Computed bulk modulus, volume per atom, maximum zone-centre phonon frequency without LO shift and transverse speed of sound of crystals of space group P2/m

For 20 crystals of space group P2/m, the bulk modulus, volume per atom, maximum zone-centre phonon frequency without LO shift and transverse speed of sound were calculated with PET-OMat-S in UPET and collected in the table below.

```
crystal     bulk modulus (GPa)  volume per atom (Å³)  max. phonon at Γ, no LO shift (cm⁻¹)  transverse speed of sound (km/s)
Sc7AlN8                    197                11.180                                 672.6                              5.88
CrCoSb4                     58                21.354                                 269.7                              2.43
CoNiRu2Si8                 157                14.184                                 355.3                              2.54
Zr2CrMo5N8                 284                10.415                                 579.2                              4.56
ZrHf3O8                    207                12.792                                 768.3                              3.43
HfTa2N3                    283                11.068                                 542.5                              2.35
Fe5Co2Ni3                  156                11.228                                 285.9                              2.64
LaAlInAu3                   89                21.533                                 294.3                              1.65
ZrW2Mo                     212                17.182                                 250.7                              2.32
Ge3C                        69                18.091                                 867.4                              2.92
Zr4Si3Ge                   103                18.641                                 355.0                              2.29
FeNiPd2                    121                12.990                                 280.1                              2.94
CoAu3Sn4                    80                21.791                                 204.6                              1.44
HfTiNbVN4                  257                10.444                                 628.3                              3.98
CoPtRu2Si8                 158                14.966                                 369.0                              2.44
CuAu3Sn4                    71                22.791                                 181.9                              1.51
BaCaMg4Bi4                  32                33.069                                 236.0                              1.88
TiTaAl4                    120                16.044                                 348.5                              3.54
NbWMo2                     243                16.432                                 253.0                              2.85
Mg3Zn3N4                   102                12.436                                 677.2                              3.11
```

In most pairs of crystals, the one with the higher transverse speed of sound had the smaller volume per atom. TiTaAl4 and HfTa2N3 did not fit this. The transverse speed of sound of TiTaAl4 was higher (3.54 km/s against 2.35 km/s), but its volume per atom, 16.044 Å³, was larger than the 11.068 Å³ of HfTa2N3. The 3 crystals that contain gold had a mean transverse speed of sound of 1.53 km/s, the others one of 3.06 km/s.